We calculated the band gaps of 14 crystals that contain scandium with AM05, running the calculations in VASP 6.6.1. The table gathers the results. Before these calculations, the crystal structures had been relaxed with a different method, PBE. The mean atomic mass in the table is not a result of the calculations. It follows directly from the chemical formula.

```
crystal            mean atomic mass (u)  band gap (eV)
ScCuS2 (Pmn2_1)                      43           0.39
ScTaO4 (P-4m2)                       48           2.49
Sc4GaN5 (R-3m)                       32           0.29
Ba2ScSbO6 (Fm-3m)                    54           3.14
Sc4GeSnTe8 (C222)                    99           0.24
YScInN3 (P3m1)                       48           1.12
ScRu (CsCl type)                     73           0.00
Sr4ScNbSe8 (C2/m)                    80           0.00
ScN (rock salt)                      29           0.00
Sc2In (P6_3/mmc)                     68           0.00
Sc2GeTe4 (I-4m2)                     96           0.19
YSc5N6 (C2/m)                        33           0.00
ScGaIn2O6 (R3)                       44           2.21
ScGa2N3 (Cm)                         38           2.08
```

The mean atomic mass and the band gap do not follow each other in any clear way across these crystals. Averaged over the 3 crystals that contain oxygen, the band gap is 2.61 eV, compared with 0.39 eV for the remaining crystals.

Keep in mind that such calculations cannot show whether every one of these crystals can be made, and some are known only on paper.